## Crystals of three elements and their Poisson's ratio, band gap and elastic constant C44

Listed here are 7 crystals of three elements with their Poisson's ratio, band gap and elastic constant C44, each obtained from an rVV10 calculation in Quantum ESPRESSO.

```
crystal     structure  Poisson's ratio  band gap (eV)  C44 (GPa)
Ti3TaC4         Pm-3m             0.21            0.0     182.19
SrCaS2         P4/mmm             0.23            2.4      29.01
SrCaTe2        P4/mmm             0.24            1.5      16.31
TaMo3C4         Pm-3m             0.28            0.0     128.47
Li2CdGe       Heusler             0.31            0.0      36.63
Li2CdSi       Heusler             0.33            0.0      42.06
HfPtSi   half-Heusler             0.33            1.2      74.23
```

With some exceptions, the crystals whose elastic constant C44 is higher show a smaller band gap. For HfPtSi and Li2CdGe, things go the other way: HfPtSi leads in elastic constant C44 with 74.23 GPa against 36.63 GPa, but its band gap is larger, at 1.2 eV compared with 0.0 eV. Ranked by elastic constant C44, Ti3TaC4 stands at the top with 182.19 GPa and SrCaTe2 at the bottom with 16.31 GPa.